### Listing of elastic constant C33 and elastic constant C11 for crystals that contain oxygen

All values below come from rigid-ion Morse calculations in LAMMPS and give the elastic constant C33 and elastic constant C11 of 10 crystals that contain oxygen.

\begin{tabular}{lrrr}
\hline
crystal & structure & C33 (GPa) & C11 (GPa) \\
\hline
Mg2ZrTiO6 & R3 & 225.8 & 305 \\
BaCaSn2O6 & P4mm & 262.3 & 270 \\
Ti2CoNiO6 & R3 & 272.2 & 327 \\
CaSc2ZrO6 & R3 & 238.0 & 296 \\
Mg2ZrGeO6 & R3 & 232.2 & 329 \\
Li8SnO6 & P6\_3cm & 165.2 & 125 \\
Sr3ZrTi2O9 & P-3m1 & 307.3 & 298 \\
Ba6SiSnO10 & I-42m & 98.5 & 88 \\
LiScO2 & P4\_12\_12 & 128.7 & 86 \\
Ti2ZnNiO6 & R3 & 282.6 & 334 \\
\hline
\end{tabular}

Crystals with a higher elastic constant C11 tend to have a higher elastic constant C33 as well. Exceptions exist, among them Mg2ZrTiO6 and BaCaSn2O6. The elastic constant C11 of Mg2ZrTiO6 is higher (305 GPa versus 270 GPa), while its elastic constant C33 is lower (225.8 GPa versus 262.3 GPa). The elastic constant C11 is highest for Ti2ZnNiO6, at 334 GPa, and lowest for LiScO2, at 86 GPa.